Single layers: ionisation energy and band gap

Here are ionisation energy and band gap for 8 single layers. None of these are measured. They were calculated with PBE+D3(BJ) in PySCF. The crystal structures were relaxed beforehand with PBEsol.

| crystal | ionisation energy (eV) | band gap (eV) |
|---|---|---|
| SbAsTeSe2 | 5.31 | 0.503 |
| AlBSb2 | 4.76 | 0.658 |
| BiSbTeSe2 | 5.70 | 0.891 |
| AlBAs2 | 5.00 | 1.408 |
| AlBP2 | 5.33 | 1.687 |
| AsI3 | 6.20 | 2.270 |
| CdBr2 | 7.32 | 3.525 |
| CdCl2 | 8.03 | 4.103 |

The band gap ranges from 0.503 eV for SbAsTeSe2 to 4.103 eV for CdCl2. Crystals with a higher ionisation energy mostly have a larger band gap as well. SbAsTeSe2 and AlBSb2 are one exception. The ionisation energy of SbAsTeSe2 is higher (5.31 eV against 4.76 eV). But its band gap is smaller (0.503 eV against 0.658 eV).